### Calculated maximum atomic spin moment, density, formation energy and volume per atom for crystals that contain vanadium

The 7 crystals that contain vanadium in the table come with their maximum atomic spin moment, density, formation energy and volume per atom. These are HSE06 results from the unnamed code.

```
crystal  structure  max. spin moment of an atom (μB)  density (g/cm³)  formation energy (eV/atom)  volume per atom (Å³)
Mg2VO3        C2/m                              2.35             4.30                     -2.7010                   9.5
Mg2VO3        Immm                              2.34             4.30                     -2.6991                   9.5
MgVO2         C2/m                              2.35             4.64                     -2.6526                   9.6
VSnO4       Pmn2_1                              0.84             5.34                     -2.0239                  12.1
NbVO4       Pmn2_1                              1.62             4.67                     -2.6684                  12.3
VSnO2         R-3m                              1.69             6.17                     -1.9157                  13.6
MgVO3         Cmcm                              0.78             2.96                     -2.7871                  13.8
```

A larger volume per atom mostly goes with a smaller maximum atomic spin moment here. The tendency does not hold for VSnO2 compared with VSnO4. VSnO2 has the larger volume per atom, 13.6 Å³ against 12.1 Å³. Its maximum atomic spin moment of 1.69 μB is still larger than the 0.84 μB of VSnO4.